**Calculated elastic constant C44 and minimum optical phonon frequency of crystals that contain bismuth**

For 17 crystals that contain bismuth, the elastic constant C44 and minimum optical phonon frequency were calculated in UPET 0.3.1 with PET-OMat-S. The results are tabulated here.

| crystal | C44 (GPa) | min. optical phonon at Γ (cm⁻¹) |
|---|---|---|
| In2Au2Bi (P3m1) | 4 | 15 |
| Sc2TlBi3 (P-6m2) | 7 | 43 |
| Sr3BiP (P-6m2) | 9 | 41 |
| InSnBi (I4mm) | 13 | 46 |
| LaFeBiO (P4/nmm) | 14 | 35 |
| BaSrIn4Bi4 (P-3m1) | 14 | 18 |
| Sn5Bi (R-3m) | 20 | 37 |
| Al5Bi2Sb3 (R3m) | 23 | 31 |
| LaNiBi (half-Heusler) | 26 | 115 |
| Al3Ga3BiAs5 (P3m1) | 30 | 32 |
| NiPdBiSb (P3m1) | 39 | 94 |
| Y2Pd2BiSb (R3m) | 39 | 68 |
| Ca6SnBiN2 (Fm-3m) | 46 | 79 |
| AlPd6BBi (P-6) | 48 | 56 |
| Sc2FeBiO6 (R3) | 62 | 123 |
| Li2NbBiO6 (R3) | 68 | 143 |
| Al2FeBiO6 (R3) | 74 | 128 |

In2Au2Bi sits at the bottom in elastic constant C44 with 4 GPa. Al2FeBiO6 sits at the top with 74 GPa. In most cases, the elastic constant C44 is higher where the minimum optical phonon frequency is higher. Compare Sc2TlBi3 and Al5Bi2Sb3: minimum optical phonon frequency 43 cm⁻¹ against 31 cm⁻¹, elastic constant C44 7 GPa against 23 GPa. Despite the higher minimum optical phonon frequency, Sc2TlBi3 has the lower elastic constant C44. Averaged over the 4 crystals that contain oxygen, the elastic constant C44 is 54 GPa. Averaged over the others, it is 24 GPa.